We ran PBE+U calculations in VASP 6.6.1 for 10 crystals of three elements. The table shows the resulting formation energy and net spin moment per atom.

| crystal | structure | formation energy (eV/atom) | net moment per atom (μB) |
|---|---|---|---|
| Rb3Fe2O4 | Fdd2 | -1.541 | 1.0 |
| InFe3O6 | C2/m | -1.666 | 0.0 |
| Gd2AlRu2 | Cmce | -0.404 | 2.8 |
| KCr2F7 | Cmmm | -2.972 | 0.0 |
| Gd2Ga3Ge4 | Cmce | -0.370 | 0.0 |
| Lu2V2O7 | Fd-3m | -3.266 | 0.2 |
| Cs2V5O13 | I4mm | -2.422 | 0.1 |
| GdAlFe4 | P6/mmm | -0.196 | 0.0 |
| V2S2O11 | C2/c | -1.996 | 0.0 |
| InNiF3 | cubic perovskite | -2.129 | 0.0 |

In formation energy, Lu2V2O7 sits at the bottom with -3.266 eV/atom. GdAlFe4 sits at the top with -0.196 eV/atom. We see no clear link between the formation energy and the net spin moment per atom here. Crystals that contain gadolinium (3 of them) average -0.323 eV/atom in formation energy, the rest -2.285 eV/atom.